The table lists band gaps for 9 crystals that contain lithium, calculated with PBEsol in Elk 10.4.9. All crystals were first relaxed with LDA, and the calculations were then performed on the relaxed structures. The mean atomic mass in the table comes from the formula of each crystal rather than from the calculations.

```
crystal,structure,mean atomic mass (u),band gap (eV)
KLi2BN2,I4/mmm,15.3,3.5
NaLiO,P6_3/mmc,15.3,3.4
NaLi2As,Heusler,27.9,1.1
LiZnN,half-Heusler,28.8,0.9
LiZnP,half-Heusler,34.4,1.1
LiZnAs,half-Heusler,49.1,0.8
NaLi2Bi,Heusler,61.5,0.4
Li2CuBi,Heusler,71.6,0.0
Li2AgBi,Heusler,82.7,0.0
```

In the series LiZnN 0.9 eV, LiZnP 1.1 eV, LiZnAs 0.8 eV, only one element changes, moving down a group of the periodic table, but the band gap does not change in a single direction. On the whole, mean atomic mass and band gap move in opposite directions here: where the mean atomic mass is higher, the band gap is mostly smaller. The comparison of LiZnP with LiZnN runs against the tendency: the mean atomic mass of LiZnP is higher (34.4 u against 28.8 u), whereas its band gap is larger (1.1 eV against 0.9 eV). Averaged over the 3 crystals that contain bismuth, the band gap is 0.1 eV, while the remaining crystals average 1.8 eV.